# Calculated formation energy, c-axis lattice thermal conductivity at 300 K and volume per atom of crystals of space group R-3m

For 7 crystals of space group R-3m, the formation energy, c-axis lattice thermal conductivity at 300 K and volume per atom were calculated with PET-OMat-S in UPET 0.3.1, and the results are collected in the table. The mean atomic mass follows from the formula alone and does not come from the calculations.

```
crystal  formation energy (eV/atom)  mean atomic mass (u)  c-axis lattice thermal conductivity at 300 K (W/(m K))  volume per atom (Å³)
Ba2PBr                      -1.6361                 96.38                                                    0.77                 38.42
NaInSe2                     -0.8027                 73.94                                                    0.79                 24.97
Ba2PI                       -1.4960                108.13                                                    0.82                 41.45
K4BeP2                      -0.3934                 32.48                                                    1.19                 32.71
MgPbSe2                     -0.8650                 97.36                                                    1.44                 25.36
Li4NCl                      -0.9539                 12.87                                                    1.83                 12.68
B6As                        -0.1421                 19.97                                                   97.02                  9.31
```

The c-axis lattice thermal conductivity at 300 K and the volume per atom broadly move in opposite directions: where the c-axis lattice thermal conductivity at 300 K is higher, the volume per atom is mostly smaller. The trend does not hold everywhere. Compared with NaInSe2, K4BeP2 has a higher c-axis lattice thermal conductivity at 300 K (1.19 W/(m K) against 0.79 W/(m K)), but its volume per atom is larger (32.71 Å³ against 24.97 Å³). The c-axis lattice thermal conductivity at 300 K ranges from 0.77 W/(m K) for Ba2PBr to 97.02 W/(m K) for B6As.